# Calculated density, volume per atom and formation energy of crystals of space group Cm

The following table collects density, volume per atom and formation energy for 16 crystals of space group Cm. These are calculated values, obtained with PET-OMat-S+D3(BJ) using UPET. We should keep in mind that the mean atomic mass is taken from the formula. It is not a calculated result.

```json
[
  {"crystal": "InBi2SbTe6", "density (g/cm³)": 7.3, "volume per atom (Å³)": 32.35, "formation energy (eV/atom)": -0.20, "mean atomic mass (u)": 142.0},
  {"crystal": "Cd4Te3S", "density (g/cm³)": 5.6, "volume per atom (Å³)": 32.13, "formation energy (eV/atom)": -0.41, "mean atomic mass (u)": 108.1},
  {"crystal": "In6Te3Se2S", "density (g/cm³)": 5.5, "volume per atom (Å³)": 31.77, "formation energy (eV/atom)": -0.38, "mean atomic mass (u)": 105.1},
  {"crystal": "GaInTeSe", "density (g/cm³)": 5.4, "volume per atom (Å³)": 30.35, "formation energy (eV/atom)": -0.37, "mean atomic mass (u)": 97.8},
  {"crystal": "InBi2SbSe6", "density (g/cm³)": 6.9, "volume per atom (Å³)": 27.10, "formation energy (eV/atom)": -0.39, "mean atomic mass (u)": 112.8},
  {"crystal": "Al3InAs4", "density (g/cm³)": 4.3, "volume per atom (Å³)": 24.06, "formation energy (eV/atom)": -0.34, "mean atomic mass (u)": 61.9},
  {"crystal": "Zr2HfSe2S4", "density (g/cm³)": 5.3, "volume per atom (Å³)": 22.66, "formation energy (eV/atom)": -1.57, "mean atomic mass (u)": 71.9},
  {"crystal": "ZrHfSeS3", "density (g/cm³)": 5.5, "volume per atom (Å³)": 22.45, "formation energy (eV/atom)": -1.60, "mean atomic mass (u)": 74.1},
  {"crystal": "MoTeSe", "density (g/cm³)": 7.6, "volume per atom (Å³)": 22.11, "formation energy (eV/atom)": -0.46, "mean atomic mass (u)": 100.8},
  {"crystal": "AlInS3", "density (g/cm³)": 3.9, "volume per atom (Å³)": 20.52, "formation energy (eV/atom)": -0.87, "mean atomic mass (u)": 47.6},
  {"crystal": "AlGa4P5", "density (g/cm³)": 3.8, "volume per atom (Å³)": 20.19, "formation energy (eV/atom)": -0.44, "mean atomic mass (u)": 46.1},
  {"crystal": "W2MoS6", "density (g/cm³)": 6.9, "volume per atom (Å³)": 17.58, "formation energy (eV/atom)": -0.97, "mean atomic mass (u)": 72.9},
  {"crystal": "AlB5PN5", "density (g/cm³)": 2.1, "volume per atom (Å³)": 12.07, "formation energy (eV/atom)": -0.94, "mean atomic mass (u)": 15.2},
  {"crystal": "Sc2AlIn2N5", "density (g/cm³)": 6.2, "volume per atom (Å³)": 11.24, "formation energy (eV/atom)": -0.99, "mean atomic mass (u)": 41.7},
  {"crystal": "ZrSiGeN4", "density (g/cm³)": 5.3, "volume per atom (Å³)": 11.01, "formation energy (eV/atom)": -0.76, "mean atomic mass (u)": 35.4},
  {"crystal": "TiSiGeN4", "density (g/cm³)": 5.0, "volume per atom (Å³)": 9.78, "formation energy (eV/atom)": -0.83, "mean atomic mass (u)": 29.2}
]
```

If we compare the density with the mean atomic mass, we see a general tendency for a higher density to come with a higher mean atomic mass. W2MoS6 and In6Te3Se2S are one example that goes against this tendency. W2MoS6 has the higher density (6.9 g/cm³ against 5.5 g/cm³), but its mean atomic mass is lower: 72.9 u against 105.1 u. Although the atoms of In6Te3Se2S are heavier, it is the less dense of the two. They take up more room, 31.77 Å³ per atom against 17.58 Å³ for W2MoS6, and since density is the mean atomic mass divided by the volume per atom, this explains the difference. Among the crystals in the table, MoTeSe has the highest density (7.6 g/cm³), and AlB5PN5 has the lowest density (2.1 g/cm³). These results do not establish that each crystal can be made. A few of them exist only as entries on paper.